## Crystals of space group C2/m: maximum zone-centre phonon frequency without LO shift, mean nearest-neighbour distance and formation energy

For 13 crystals of space group C2/m, we collect here the maximum zone-centre phonon frequency without LO shift, mean nearest-neighbour distance and formation energy as obtained from PET-OMAD-S calculations carried out in UPET 0.3.1.

| crystal | max. phonon at Γ, no LO shift (cm⁻¹) | mean nearest-neighbour distance (Å) | formation energy (eV/atom) |
|---|---|---|---|
| SnPb3Te2Se2 | 120.5 | 3.0649 | -0.4189 |
| In2Au3Sb | 136.8 | 2.8315 | -0.0392 |
| AgAu4 | 147.1 | 2.8549 | -0.0233 |
| BaZnPdAs2 | 194.0 | 2.6947 | -0.6905 |
| Ta5NbRu6 | 208.1 | 2.6874 | -0.2892 |
| Mg5Cd | 255.0 | 3.0798 | -0.0459 |
| Na2MgSnSe4 | 264.8 | 2.7551 | -0.9063 |
| BaSrAl8 | 346.6 | 2.8051 | -0.2149 |
| Sr3Nb4Pb3S16 | 474.9 | 2.4009 | -1.0100 |
| Hf3NbN4 | 569.0 | 2.2109 | -1.7646 |
| Ta5NbC6 | 695.6 | 2.2099 | -0.6816 |
| HfTa2W2C5 | 698.0 | 2.1754 | -0.4356 |
| Nb6CN5 | 744.1 | 2.1443 | -1.1310 |

On the whole, the mean nearest-neighbour distance is larger where the formation energy is higher, although the trend is not strict. Not every pair follows this pattern. Although HfTa2W2C5 has a higher formation energy than Na2MgSnSe4, -0.4356 eV/atom versus -0.9063 eV/atom, its mean nearest-neighbour distance of 2.1754 Å is smaller than that of Na2MgSnSe4, which is 2.7551 Å. Of all entries, AgAu4 shows the highest formation energy and Hf3NbN4 the lowest.